Using CP2K at the LDA level, we have calculated the effective electron mass and effective hole mass of 10 crystals of space group Cm. The results are collected in the table below. The column for mean atomic mass is taken from the formula and is not a result of the calculations.

```
crystal,electron mass (mₑ),mean atomic mass (u),hole mass (mₑ)
GaAlN2,0.262,31.18,0.59
ScAlIn2O6,0.309,39.76,3.16
GaInO3,0.183,46.51,1.77
Mo3SeS5,0.859,58.57,0.68
AlGaIn3P5,0.092,59.60,0.38
CdSnO2,0.177,65.78,0.30
Ga4As3P,0.065,66.83,0.12
Sn3Se4S2,0.258,81.79,0.56
In3Se2S,0.069,89.08,0.11
Mg3Pb5Te6Se2,0.222,127.03,0.51
```

In broad terms, the effective electron mass tends to be larger where the effective hole mass is larger. One exception is GaInO3 relative to GaAlN2. The effective hole mass is 1.77 mₑ for GaInO3 and 0.59 mₑ for GaAlN2, but the effective electron mass of GaInO3, 0.183 mₑ, is smaller than the 0.262 mₑ of GaAlN2. Averaged over the 3 crystals that contain sulfur, the effective electron mass is 0.395 mₑ. For the other crystals the mean is 0.187 mₑ. The largest effective electron mass in the table belongs to Mo3SeS5 (0.859 mₑ), and the smallest to Ga4As3P (0.065 mₑ).